# Calculated ionisation energy, electron affinity and band gap of films that contain gallium

Values of ionisation energy, electron affinity and band gap are given for 7 films that contain gallium. All were calculated with r2SCAN+rVV10 in the unnamed plane-wave code. The crystal structures were relaxed beforehand with r2SCAN.

<table>
<tr><th>crystal</th><th>crystal structure</th><th>film</th><th>ionisation energy (eV)</th><th>electron affinity (eV)</th><th>band gap (eV)</th></tr>
<tr><td>Ga2In3As5(11-20)</td><td>R3m</td><td>8.4 Å</td><td>5.2</td><td>3.9</td><td>1.287</td></tr>
<tr><td>Al2Ga2AsP3(010)</td><td>Cm</td><td>3.9 Å</td><td>6.0</td><td>3.7</td><td>2.309</td></tr>
<tr><td>Al2GaIn2As5(11-20)</td><td>R3m</td><td>8.3 Å</td><td>5.4</td><td>3.9</td><td>1.455</td></tr>
<tr><td>GaIn3P4(010)</td><td>Cm</td><td>10.2 Å</td><td>5.4</td><td>4.1</td><td>1.329</td></tr>
<tr><td>GaInAg2Se4(100)</td><td>I-4</td><td>15.0 Å</td><td>5.9</td><td>5.2</td><td>0.655</td></tr>
<tr><td>AlGaO3(010)</td><td>Cc</td><td>8.4 Å</td><td>7.4</td><td>3.7</td><td>3.676</td></tr>
<tr><td>AlGa2InSb4(11-20)</td><td>R3m</td><td>6.6 Å</td><td>4.9</td><td>4.6</td><td>0.286</td></tr>
</table>

Of all entries, AlGaO3(010) has the largest band gap, 3.676 eV, and AlGa2InSb4(11-20) the smallest band gap, 0.286 eV. Where the electron affinity is larger, the band gap is mostly smaller. Against the trend, GaIn3P4(010), although its electron affinity (4.1 eV) is larger than that of Ga2In3As5(11-20) (3.9 eV), has a band gap of 1.329 eV, which is larger than the 1.287 eV of Ga2In3As5(11-20).